This table gives calculated values of band gaps for 14 crystals that contain gallium. The calculations were done with AM05 in Quantum ESPRESSO 7.5. Note for beginners: the structures were not relaxed with the same method. That step was done beforehand with PBE. Unlike the other columns, the mean atomic mass is simply worked out from the formula of each crystal.

| crystal | structure | mean atomic mass (u) | band gap (eV) |
|---|---|---|---|
| GaHO2 | Pmn2_1 | 26 | 2.942 |
| YGaH2O4 | Pm | 28 | 3.090 |
| Na2GaCoO4 | P-3m1 | 30 | 0.765 |
| Ga2O3 | P-3m1 | 37 | 2.415 |
| AlGa4P5 | I-4m2 | 46 | 1.547 |
| GaCuSn2O6 | R3 | 47 | 0.000 |
| AlGa3As3P | Amm2 | 61 | 0.630 |
| Ga4As3P | R3m | 67 | 0.362 |
| AlGa4Sb5 | I-4m2 | 91 | 0.000 |
| AlGaIn2Sb4 | R3m | 102 | 0.000 |
| La2Ga4Pd3Ir | P4mm | 107 | 0.000 |
| GaInSb2 | R3m | 107 | 0.000 |
| GaTlTeSe | Fmmm | 120 | 0.430 |
| Ta2Ga | P6_3/mmc | 144 | 0.000 |

Broadly speaking, where the band gap is larger, the mean atomic mass is lower. Compare GaTlTeSe with GaCuSn2O6. Although GaTlTeSe has the larger band gap of the two (0.430 eV and 0.000 eV), its mean atomic mass of 120 u is higher than the 47 u of GaCuSn2O6. Among the crystals in the table, 5 contain oxygen. Their mean band gap is 1.842 eV, whereas the mean for the others is 0.330 eV. Whether every one of these crystals can be made is not something these calculations reveal, and some exist only on paper.